Values of density of states near the Fermi level and volume per atom for crystals of space group I4_1/amd

This table gives calculated density of states near the Fermi level and volume per atom for 9 crystals of space group I4_1/amd. The calculations used LDA and were run in CP2K 2026.2.

| crystal | DOS within 0.2 eV of the Fermi level (states/eV per atom) | volume per atom (Å³) |
|---|---|---|
| Bi | 0.52 | 31.858 |
| Sb | 0.51 | 28.005 |
| Sn | 0.45 | 26.034 |
| In | 0.52 | 25.780 |
| CaSi2 | 0.25 | 19.553 |
| Al | 0.48 | 18.323 |
| Si | 0.35 | 14.754 |
| Ti2N | 0.40 | 12.045 |
| MoB | 0.32 | 9.995 |

A higher density of states near the Fermi level tends to go with a larger volume per atom, although the relation is not strict. Compared with CaSi2, Ti2N has a higher density of states near the Fermi level (0.40 states/eV per atom versus 0.25 states/eV per atom) but a smaller volume per atom (12.045 Å³ versus 19.553 Å³), contrary to the general pattern.